The substitution energy and distance to the site's neighbours of antimony-doped crystals

Calculations with PBE+D3(BJ) in VASP give the substitution energy and distance to the site's neighbours of the 9 antimony-doped crystals listed in the table below.

```
crystal     crystal structure                      defect  substitution energy (eV)  mean distance to neighbours (Å)
ZrHf2Se3S3               P3m1  Sb-doped, cell of 36 atoms                      3.16                           2.8997
MoSeS                   P-6m2  Sb-doped, cell of 36 atoms                      1.88                           2.7909
NbMoSe2S2                P3m1  Sb-doped, cell of 24 atoms                      1.66                           2.7807
SnS2                CdI2 type  Sb-doped, cell of 27 atoms                      1.05                           2.6318
ZrSnSe2S2                P3m1  Sb-doped, cell of 24 atoms                      0.98                           2.6887
Mo2Te2SeS                P3m1  Sb-doped, cell of 24 atoms                      0.80                           2.7790
ZrPtSe4                 P-3m1  Sb-doped, cell of 24 atoms                      0.68                           2.6936
PtTeSe                   P3m1  Sb-doped, cell of 27 atoms                     -0.14                           2.6642
Se                     P3_221  Sb-doped, cell of 27 atoms                     -0.14                           2.6774
```

A larger distance to the site's neighbours mostly goes together with a higher substitution energy in this table, although some crystals depart from this. Compare Sb-doped ZrPtSe4 with Sb-doped SnS2. The distance to the site's neighbours is 2.6936 Å for Sb-doped ZrPtSe4 and 2.6318 Å for Sb-doped SnS2, so that of Sb-doped ZrPtSe4 is larger. Even so, the substitution energy of Sb-doped ZrPtSe4, 0.68 eV, is lower than that of Sb-doped SnS2, 1.05 eV. Averaged over the 6 crystals that contain sulfur, the substitution energy comes to 1.59 eV, compared with 0.13 eV for the rest. All defects considered here are neutral. Their energies refer to exchange of atoms with the pure elements.